Table of change in volume per atom and distance to the site's neighbours for point defects in crystals that contain silicon

Below are the change in volume per atom and distance to the site's neighbours of 7 point defects in crystals that contain silicon. All values were calculated with MACE-MPA-0 in MACE.

```
crystal	crystal structure	defect	change in volume (%)	mean distance to neighbours (Å)
Si3SnO8	Immm	Ag-doped, cell of 48 atoms	2.702	2.07
Ti2TaVSi4	Pmm2	Zr-doped, cell of 32 atoms	2.258	2.88
Si2GeSn	P3m1	25% Ga	2.139	2.52
WSi2	I4/mmm	Pb-doped, cell of 48 atoms	1.820	2.80
SiGe2Sn3N8	Pm	In-doped, cell of 28 atoms	1.142	2.10
MgCu2SiS4	Pmn2_1	Se-doped, cell of 32 atoms	1.054	2.43
Si2Ge3Sn	Cm	In-doped, cell of 24 atoms	0.205	2.59
```

For distance to the site's neighbours, the extremes were Zr-doped Ti2TaVSi4 at 2.88 Å and Ag-doped Si3SnO8 at 2.07 Å. We saw no clear link between the change in volume per atom and the distance to the site's neighbours of these crystals.